Worked example: densities of states near the Fermi level of crystals that contain boron

For this exercise we take 8 crystals that contain boron and tabulate their densities of states near the Fermi level, values that were calculated with r2SCAN using VASP. Before these calculations, the structures were relaxed with PBEsol, a different method. Note that the column for the mean atomic mass comes from the formula alone and not from the calculations.

| crystal | structure | DOS within 0.2 eV of the Fermi level (states/eV per atom) | mean atomic mass (u) |
|---|---|---|---|
| FeB | Cmcm | 0.52 | 33 |
| Fe3CoB4 | Pm | 0.59 | 34 |
| FeNiB2 | P2_1/m | 0.39 | 34 |
| CoNi3B4 | Pm | 0.49 | 35 |
| FeNiB | Fmmm | 0.57 | 42 |
| ScBSe3 | I-4m2 | 0.30 | 59 |
| WB2 | R-3m | 0.28 | 68 |
| Al2GaBSb4 | P3m1 | 0.03 | 78 |

Of all the crystals in the table, Fe3CoB4 has the highest density of states near the Fermi level, 0.59 states/eV per atom, and Al2GaBSb4 the lowest, 0.03 states/eV per atom. There is a general tendency for the density of states near the Fermi level to be lower in crystals whose mean atomic mass is higher, even if not every pair follows it. A case that runs against it is FeNiB, whose mean atomic mass of 42 u exceeds the 34 u of FeNiB2, while its density of states near the Fermi level of 0.57 states/eV per atom is higher than the value for FeNiB2, 0.39 states/eV per atom. Averaging the density of states near the Fermi level over the 4 crystals that contain iron gives 0.52 states/eV per atom, compared with 0.28 states/eV per atom for the rest.